What this table holds is the density, shear modulus, mean nearest-neighbour distance and bulk modulus of 12 crystals of space group P-4m2. None of it is measured: every value comes from SevenNet-l3i5 calculations run in SevenNet 0.13.0.

```
crystal     density (g/cm³)  shear modulus (GPa)  mean nearest-neighbour distance (Å)  bulk modulus (GPa)
In2AsN                 6.14                20.55                               2.3391                74.5
DyLuPt2Bi2            12.60                29.50                               2.8996                88.4
Ge3Pb                  6.23                13.73                               2.5789                50.0
SiGe2Pb                5.84                19.77                               2.5271                64.4
CdSnAs2                5.35                16.42                               2.6782                47.7
GePb2C                 7.98                13.67                               2.4999                46.5
MnCo4Ni3               8.73                89.09                               2.4702               162.5
AlTlSb2                5.75                10.58                               2.7664                37.1
NbGa2W5               14.86                69.88                               2.5890               238.7
MnCoNi3Pt3            13.94                84.86                               2.5823               211.8
SiSn3                  5.06                15.43                               2.6928                42.7
Th2AsPTe2              8.45                23.32                               3.0795                71.9
```

NbGa2W5 comes out with the highest density in the table, 14.86 g/cm³, while SiSn3 has the lowest, 5.06 g/cm³. Looking across the table, a higher density tends to come with a higher bulk modulus. The tendency does not hold for every pair. GePb2C has the higher density (7.98 g/cm³ against 5.84 g/cm³ for SiGe2Pb), yet its bulk modulus of 46.5 GPa is lower than that of SiGe2Pb, at 64.4 GPa. These calculations don't tell us whether all of these crystals can actually be made, and some of them exist only on paper.